## Comparing crystals of space group P4mm by Poisson's ratio, density and bulk modulus

Each row of the table is one of 6 crystals of space group P4mm, with its Poisson's ratio, density and bulk modulus as obtained from r2SCAN+rVV10 calculations in the unnamed plane-wave code.

```
crystal    Poisson's ratio  density (g/cm³)  bulk modulus (GPa)
BaSnO2               0.288              6.6               61.90
LaBiI2O2             0.268              6.9               34.00
Ba2TiPbO6            0.245              7.3              132.78
ZrTiPb2O6            0.313              7.9              122.79
TiSnPb2O6            0.295              8.6              135.72
HfTiPb2O6            0.313              9.1              133.86
```

The density mostly follows the Poisson's ratio, so that a higher Poisson's ratio tends to come with a higher density. Ba2TiPbO6 and BaSnO2 are one counterexample. The Poisson's ratio of BaSnO2 (0.288) is higher than that of Ba2TiPbO6 (0.245), but the density of BaSnO2 (6.6 g/cm³) is lower than that of Ba2TiPbO6 (7.3 g/cm³).

Calculations of this kind do not show whether all of these crystals can be made, and some of them exist only on paper.